## The band gap and maximum zone-centre phonon frequency without LO shift of crystals that contain oxygen

This table holds calculated values, not measured ones: the band gap and maximum zone-centre phonon frequency without LO shift of 9 crystals that contain oxygen, obtained with PBE in CP2K 2026.2.

| crystal | band gap (eV) | max. phonon at Γ, no LO shift (cm⁻¹) |
|---|---|---|
| LuYO3 (R32) | 4.34 | 580.4 |
| LuGaO3 (R32) | 2.73 | 603.7 |
| La2YGaO6 (R-3) | 4.48 | 630.9 |
| AlInCdO4 (R3m) | 0.87 | 652.3 |
| Ga2InCuO4 (P-6m2) | 0.00 | 674.4 |
| Lu2Zr2O7 (Fd-3m) | 2.38 | 762.7 |
| KLaZrHfO6 (I-4) | 3.68 | 774.1 |
| TiO2 (P3_221) | 3.27 | 959.4 |
| AlGaN2O8 (C2) | 4.07 | 986.0 |

Of all the crystals here, AlGaN2O8 has the highest maximum zone-centre phonon frequency without LO shift (986.0 cm⁻¹), while LuYO3 has the lowest (580.4 cm⁻¹). There is no clear tendency linking the maximum zone-centre phonon frequencies without LO shift and the band gaps of these crystals. Of the crystals in the table, 3 contain lutetium. Their mean maximum zone-centre phonon frequency without LO shift is 648.9 cm⁻¹, while the others average 779.5 cm⁻¹.